Calculated with PBEsol in Quantum ESPRESSO 7.5, the electron affinity and band gap of 15 films with (11-20) faces that contain bismuth are listed here.

| crystal | crystal structure | film | electron affinity (eV) | band gap (eV) |
|---|---|---|---|---|
| SrZrBi2(11-20) | R-3m | 4.3 Å | 3.464 | 0.71 |
| Na2YBiS4(11-20) | – | 8 Å, Y at the surface | 2.364 | 2.70 |
| Al4Ga2Bi3Sb3(11-20) | – | 9 Å, Bi at the surface | 3.888 | 0.45 |
| LiBiO3(11-20) | R-3c | 8.1 Å | 6.904 | 0.25 |
| CaMg2Bi2(11-20) | P-3m1 | 9.5 Å | 3.503 | 0.62 |
| Ga5In3Bi2N10(11-20) | – | 8 Å, Bi at the surface | 3.250 | 1.46 |
| GaBiO3(11-20) | R3c | 5.5 Å | 2.732 | 2.48 |
| BiP(11-20) | R3m | 10.2 Å | 4.291 | 0.25 |
| NaBiS2(11-20) | R-3m | 4.0 Å | 2.592 | 2.29 |
| Y2ScBiN4(11-20) | – | 8 Å, Bi at the surface | 1.919 | 1.26 |
| Al2Ga4BiSbP4(11-20) | – | 8 Å, Bi at the surface | 4.032 | 0.80 |
| BiSb(11-20) | R3m | 6.7 Å | 4.370 | 0.18 |
| TlBiS2(11-20) | R-3m | 8.2 Å | 3.355 | 1.36 |
| AlInBiP(11-20) | R3m | 4.3 Å | 3.588 | 1.44 |
| MgTiBi2O6(11-20) | R-3 | 5.6 Å | 2.201 | 3.11 |

MgTiBi2O6(11-20) has the largest band gap in the table, 3.11 eV. The smallest belongs to BiSb(11-20), with 0.18 eV. Electron affinity and band gap tend to move in opposite directions in this table. The tendency fails for GaBiO3(11-20) and Y2ScBiN4(11-20): electron affinity 2.732 eV against 1.919 eV, band gap 2.48 eV against 1.26 eV. The crystal with the larger electron affinity, GaBiO3(11-20), has the larger band gap.